### Volume per atom, maximum zone-centre phonon frequency without LO shift and density of crystals of four elements

For 8 crystals of four elements, the volume per atom, maximum zone-centre phonon frequency without LO shift and density were calculated with UPET at the PET-MAD-S 1.6 level and are given in the table.

```
crystal      structure  volume per atom (Å³)  max. phonon at Γ, no LO shift (cm⁻¹)  density (g/cm³)
B3AsPN            P3m1                 10.46                                  1012              4.0
InBAsN             R3m                 14.84                                   925              6.0
Al6GaInN8           Pm                 11.14                                   833              4.3
VWCO               R3m                 10.19                                   715             10.7
Zn2Cd2SeS3        P3m1                 23.19                                   333              4.8
Cd6Te2SeS3        P3m1                 28.96                                   289              5.3
RbSrInP2         P-4m2                 37.38                                   281              3.1
Hf4PdPt3Ge4      P-43m                 19.06                                   211             12.3
```

B3AsPN has the highest maximum zone-centre phonon frequency without LO shift (1012 cm⁻¹) and Hf4PdPt3Ge4 the lowest (211 cm⁻¹). There is a tendency for the maximum zone-centre phonon frequency without LO shift to be lower in crystals whose volume per atom is larger. InBAsN has a larger volume per atom than VWCO (14.84 Å³ against 10.19 Å³), but its maximum zone-centre phonon frequency without LO shift is higher (925 cm⁻¹ against 715 cm⁻¹). The mean maximum zone-centre phonon frequency without LO shift is 923 cm⁻¹ for the 3 crystals that contain nitrogen and 366 cm⁻¹ for all other crystals in the table. Not all of these crystals are necessarily possible to make, and this is not shown by calculations of this kind. Some exist only on paper.